Calculated work function and net spin moment per atom of 11 single layers. Method PBE, program GPAW. Geometries come from a relaxation with PBEsol.

```
crystal    work function (eV)  net moment per atom (μB)
TiPO3                   4.456                       0.2
MnPSe3                  4.645                       0.9
CrWPb2Te6               4.740                       0.2
TiBr3                   4.844                       0.2
VSbTe2Se2               5.008                       0.2
Zr2VWSe8                5.011                       0.1
VWSe4                   5.240                       0.1
VSnSe3S                 5.382                       0.1
VCrBr6                  5.538                       0.6
VSnSe2S2                5.547                       0.1
Nb2CrS6                 5.734                       0.4
```

Work function shows no clear dependence on net spin moment per atom among these crystals. Nb2CrS6 tops the table in work function with 5.734 eV, and TiPO3 comes last with 4.456 eV. Crystals that contain sulfur (3 of them) average 5.554 eV in work function, against 4.935 eV for the others.